**Computed defect formation energy and gap between filled and empty levels for point defects in crystals that contain tin**

The entries in the table are the defect formation energy and gap between filled and empty levels of 6 point defects in crystals that contain tin, computed with r2SCAN+rVV10 in VASP.

```
crystal     crystal structure                                               defect  defect formation energy (eV)  gap between filled and empty levels (eV)
Hf2SiSnO8               I-4m2    Sn-on-Hf antisite (8-fold site), cell of 24 atoms                           6.7                                       3.4
GeSnSeS                    Pm  S vacancy (next to 1 Ge and 2 Sn), cell of 31 atoms                           2.6                                       0.5
PbSnS2                   Amm2            S vacancy (5-fold site), cell of 23 atoms                           2.4                                       0.3
Ge4SnTe4Se                R3m                    Sn interstitial, cell of 31 atoms                           2.1                                       0.1
Ge3SnSe3S                  Pm                         Sn vacancy, cell of 31 atoms                           1.9                                       0.0
CdSn5S6                    Pm           Sn vacancy (site 4 of 5), cell of 23 atoms                           1.4                                       0.0
```

If the crystals are compared in pairs, the one with the higher defect formation energy mostly has the larger gap between filled and empty levels too. All defects are taken to be neutral. Their energies are given for atoms exchanged with the pure elements.